## A look at maximum zone-centre phonon frequency without LO shift, mean nearest-neighbour distance, orbital moment of the most magnetic element and minimum optical phonon frequency in crystals that contain iron

For 6 crystals that contain iron, we calculated the maximum zone-centre phonon frequency without LO shift, mean nearest-neighbour distance, orbital moment of the most magnetic element and minimum optical phonon frequency. The calculations used PBEsol and were carried out in VASP 6.6.1.

```
crystal            max. phonon at Γ, no LO shift (cm⁻¹)  mean nearest-neighbour distance (Å)  orbital moment of the most magnetic element (μB)  min. optical phonon at Γ (cm⁻¹)
FeNi2 (CdI2 type)                                   298                                 2.46                                             0.065                           124.62
FeCu (P4/mmm)                                       285                                 2.44                                             0.055                           191.20
FeCo2Pd (P4/mmm)                                    263                                 2.55                                             0.049                           138.92
FeCo2Pt (P4/mmm)                                    246                                 2.56                                             0.063                           133.33
FeCoPdPt (Pmmm)                                     231                                 2.63                                             0.066                           111.67
MnFe2Co (P4/mmm)                                    231                                 2.41                                             0.049                           125.64
```

The minimum optical phonon frequency spans a range from 111.67 cm⁻¹ for FeCoPdPt to 191.20 cm⁻¹ for FeCu. There is a clear tendency here. The minimum optical phonon frequency is usually lower when the orbital moment of the most magnetic element is higher. FeCu and MnFe2Co break the pattern. The orbital moment of the most magnetic element of FeCu, 0.055 μB, is higher than the 0.049 μB of MnFe2Co. Even so, its minimum optical phonon frequency is higher: 191.20 cm⁻¹ against 125.64 cm⁻¹.